# Crystals of space group P2/m that contain arsenic compared by bulk modulus, lattice parameter b, shear modulus and transverse speed of sound

The table lists bulk modulus, lattice parameter b, shear modulus and transverse speed of sound for 7 crystals of space group P2/m that contain arsenic, calculated with PET-MAD-S 1.6 in UPET 0.3.1.

```json
[
  {"crystal": "RuOsAs4", "bulk modulus (GPa)": 153.6, "b (Å)": 3.04, "shear modulus (GPa)": 120.73, "transverse speed of sound (km/s)": 3.554},
  {"crystal": "In3SbAs2", "bulk modulus (GPa)": 59.0, "b (Å)": 4.11, "shear modulus (GPa)": 30.01, "transverse speed of sound (km/s)": 2.087},
  {"crystal": "NaLiSn4As4", "bulk modulus (GPa)": 37.5, "b (Å)": 3.99, "shear modulus (GPa)": 18.94, "transverse speed of sound (km/s)": 1.870},
  {"crystal": "Na2LiAs3S6", "bulk modulus (GPa)": 63.5, "b (Å)": 3.77, "shear modulus (GPa)": 36.84, "transverse speed of sound (km/s)": 3.210},
  {"crystal": "Mg3SbAs", "bulk modulus (GPa)": 48.9, "b (Å)": 4.42, "shear modulus (GPa)": 19.05, "transverse speed of sound (km/s)": 2.244},
  {"crystal": "Al3SbAs2", "bulk modulus (GPa)": 77.1, "b (Å)": 3.82, "shear modulus (GPa)": 39.29, "transverse speed of sound (km/s)": 2.845},
  {"crystal": "CaZn2AsP", "bulk modulus (GPa)": 58.4, "b (Å)": 3.89, "shear modulus (GPa)": 25.77, "transverse speed of sound (km/s)": 2.460}
]
```

The lattice parameter b ranges from 3.04 Å for RuOsAs4 to 4.42 Å for Mg3SbAs. A larger lattice parameter b generally goes with a lower transverse speed of sound here, though not in every case. Not every pair fits. Although the lattice parameter b of Mg3SbAs is larger than that of NaLiSn4As4 (4.42 Å, 3.99 Å), its transverse speed of sound, 2.244 km/s, is higher than the 1.870 km/s of NaLiSn4As4. Crystals that contain antimony (3 in the table) average 4.12 Å in lattice parameter b, while the others average 3.67 Å.